The table lists mean nearest-neighbour distance and formation energy for 12 crystals of three elements, calculated with PBEsol in VASP 6.6.1.

| crystal | structure | mean nearest-neighbour distance (Å) | formation energy (eV/atom) |
|---|---|---|---|
| FePt6Si | P4/mmm | 2.7247 | -0.2837 |
| Zr3TiSe8 | P-43m | 2.5976 | -1.0402 |
| CsHgBr3 | P6_3mc | 3.0147 | -1.1395 |
| PdCN2 | P6_3/mmc | 1.4797 | 0.3899 |
| NbFeO4 | I-4m2 | 1.9625 | -2.1252 |
| ZrTaC2 | P3m1 | 2.2579 | -0.8333 |
| Sr2PdSe3 | Immm | 2.6610 | -1.3687 |
| ThPdSn | half-Heusler | 2.9066 | -0.8953 |
| Ni8PtRu3 | C2/m | 2.5039 | 0.1408 |
| Tl2SnSe3 | P-1 | 2.7350 | -0.3377 |
| GePb4Te5 | R-3m | 3.1479 | -0.3048 |
| SrPd3Pt2 | Cmmm | 2.7400 | -0.4393 |

In mean nearest-neighbour distance, the table spans from PdCN2, at 1.4797 Å, up to GePb4Te5, at 3.1479 Å. No clear connection between mean nearest-neighbour distance and formation energy can be seen among these crystals.